**Data: elastic constant C11, volume per atom, Young's modulus and formation energy of crystals of space group P3m1**

14 crystals of space group P3m1, elastic constant C11, volume per atom, Young's modulus and formation energy. All values calculated with PBEsol in the unnamed plane-wave code.

```
crystal      C11 (GPa)  volume per atom (Å³)  Young's modulus (GPa)  formation energy (eV/atom)
Hf2CrCN2        509.67                 10.68                  418.7                      -1.195
HfWMoC3         563.11                 10.77                  429.6                      -0.287
Mg4Si3SnN8      261.80                 11.56                  187.6                      -0.774
MgZnCuO3        210.96                 11.59                   94.7                      -1.475
NbAlCO          296.73                 12.42                  163.4                      -0.881
MgZrN2          336.59                 12.56                  174.7                      -1.389
NbWSiC          321.16                 12.99                  259.8                      -0.205
Ti2CoNi2Si4     285.78                 13.61                  190.8                      -0.673
ZrWN            430.98                 13.71                  319.8                      -0.761
CaCdSnH2         84.09                 17.23                   50.8                      -0.238
AlGa5As5P       135.69                 22.24                  108.2                      -0.333
Al2InAs2P       126.31                 23.66                   93.4                      -0.370
Hg6SeS5          79.70                 25.94                   42.1                      -0.195
MgZnHgTe3        65.76                 31.87                   40.0                      -0.433
```

Crystals with a higher Young's modulus mostly have a higher elastic constant C11 as well. The tendency does not hold for Mg4Si3SnN8 and NbAlCO. Although the Young's modulus of Mg4Si3SnN8 (187.6 GPa) is higher than that of NbAlCO (163.4 GPa), its elastic constant C11 (261.80 GPa) is lower than that of NbAlCO (296.73 GPa). Ti2CoNi2Si4 and MgZrN2 form another exception: Ti2CoNi2Si4 has the higher Young's modulus (190.8 GPa against 174.7 GPa), yet its elastic constant C11 is lower (285.78 GPa against 336.59 GPa).